For 8 phosphorus-doped crystals that contain sulfur, the table gives change in volume per atom and distance to the site's neighbours. The values come from PBEsol calculations that I run in the unnamed plane-wave code.

```
crystal	crystal structure	defect	change in volume (%)	mean distance to neighbours (Å)
Sn2TeS3	R-3m	P-doped, cell of 24 atoms	0.928	2.604
SrCu2S2	I4/mmm	P-doped, cell of 25 atoms	0.537	2.298
CuInS2	P-4m2	P-doped, cell of 32 atoms	0.034	2.345
Cu2HgGeS4	Pmn2_1	P-doped, cell of 32 atoms	0.122	2.286
Mg2SeS	C2/m	P-doped, −2.4% biaxial strain in the (11-20) plane, cell of 36 atoms	0.828	2.608
ZnHgS2	P3m1	P-doped, cell of 36 atoms	-0.093	2.387
NbSnS2	P6_3/mmc	P-doped, cell of 32 atoms	0.269	2.472
Pb3SeS2	I4/mmm	P-doped, cell of 30 atoms	-0.791	2.894
```

- P-doped Cu2HgGeS4 has the smallest distance to the site's neighbours, 2.286 Å, and P-doped Pb3SeS2 the largest, 2.894 Å.
- Between the change in volume per atom and the distance to the site's neighbours, this table shows no clear relation.
- Of the crystals in the table, 3 contain copper. Their mean distance to the site's neighbours is 2.310 Å, against 2.593 Å for the others.